### Data on point defects in crystals that contain germanium: maximum gap near the Fermi level, outward shift of the neighbours and defect formation energy

Calculated with r2SCAN in VASP, the maximum gap near the Fermi level, outward shift of the neighbours and defect formation energy of 17 point defects in crystals that contain germanium are set out below.

| crystal | crystal structure | defect | max. gap near the Fermi level (eV) | mean outward shift of neighbours (Å) | defect formation energy (eV) |
|---|---|---|---|---|---|
| Mg4SiGeO8 | P3m1 | O vacancy (site 4 of 4), cell of 27 atoms | 3.43 | -0.26 | 4.553 |
| Si3Ge3N8 | P-6 | N-on-Ge antisite, cell of 28 atoms | 0.79 | -0.19 | 7.768 |
| Ge2SiN4 | I-42d | Si-on-Ge antisite, cell of 28 atoms | 3.13 | -0.09 | -2.455 |
| Ge2SnTe2Se | P3m1 | Te vacancy (6-fold site), cell of 23 atoms | 0.36 | -0.08 | 1.879 |
| MgGeCS | Pmm2 | S vacancy, cell of 31 atoms | 0.90 | -0.06 | 2.924 |
| SiGeO4 | P-42_1m | O vacancy (next to 1 Ge and 2 Si), cell of 23 atoms | 3.07 | -0.04 | 5.590 |
| Si7Ge | Cm | Si-on-Ge antisite, cell of 32 atoms | 0.58 | -0.03 | 0.153 |
| Ge2Sn4Te3Se3 | P3m1 | Te vacancy (site 3 of 3), cell of 35 atoms | 0.25 | -0.02 | 2.181 |
| GeSiC2 | P-4m2 | C vacancy (next to 4 Si), cell of 31 atoms | 1.26 | -0.01 | 4.940 |
| Si4GeSnN8 | Pm | N vacancy (site 7 of 8), cell of 27 atoms | 1.36 | 0.02 | 1.918 |
| Sc2GeTe4 | I-4m2 | Ge-on-Sc antisite (site 2 of 2), cell of 35 atoms | 0.67 | 0.03 | 3.934 |
| Si4Ge3 | Cm | Ge-on-Si antisite (site 4 of 8), cell of 28 atoms | 0.72 | 0.04 | -0.009 |
| ZrTi2GeO8 | Pm | O vacancy (site 4 of 8), cell of 23 atoms | 2.40 | 0.06 | 4.050 |
| HfGeO4 | I4_1/a | Ge vacancy, cell of 23 atoms | 3.26 | 0.12 | 11.014 |
| Si5GeSn2 | P-42m | Sn-on-Ge antisite, cell of 32 atoms | 0.58 | 0.14 | 0.188 |
| Si5GeN8 | I-4 | Si vacancy (site 2 of 2), cell of 27 atoms | 2.45 | 0.18 | 10.222 |
| SrAlGeH | P3m1 | Al vacancy, cell of 35 atoms | 0.90 | 1.01 | 3.182 |

The outward shift of the neighbours ranges from -0.26 Å for the O vacancy in Mg4SiGeO8 to 1.01 Å for the Al vacancy in SrAlGeH. No clear pattern links the defect formation energy to the outward shift of the neighbours in these data. All defects are taken to be neutral, with energies referred to exchange of atoms with the pure elements.